# Calculated surface energy and mean nearest-neighbour distance for films with (100) faces

The table below lists 15 films with (100) faces with their surface energy and mean nearest-neighbour distance. All of these values come from MEAM calculations run in LAMMPS.

```
crystal,crystal structure,film,surface energy (J/m²),mean nearest-neighbour distance (Å)
Li2Mg(100),Cmcm,4.9 Å,0.444,3.0325
TiAl3(100),I4/mmm,7.8 Å,1.506,2.8257
Al2Ni(100),Immm,4.7 Å,1.552,2.5671
CuPt(100),C2/m,6.6 Å,1.901,2.5418
Ni5Pd2(100),C2/m,12.0 Å,1.946,2.5244
Cu6Pt(100),C2/m,12.9 Å,1.269,2.5085
Ni3Pt(100),C2/m,12.7 Å,1.612,2.5042
Ni3Pd(100),Pmmn,4.2 Å,1.479,2.4972
NiCu5(100),C2/m,11.4 Å,1.443,2.4894
CoCu(100),C2/m,16.5 Å,1.405,2.4890
CoCu4(100),C2/m,3.7 Å,1.450,2.4873
Ni2Pd(100),Immm,4.0 Å,1.760,2.4684
Ni3Cu4(100),C2/m,8.2 Å,1.468,2.4653
Fe4Ni(100),C2/m,17.5 Å,2.338,2.4394
CoNi6(100),C2/m,5.0 Å,1.887,2.4227
```

Sorting by surface energy tells you little about the mean nearest-neighbour distance. The two don't follow each other in any obvious way in this set.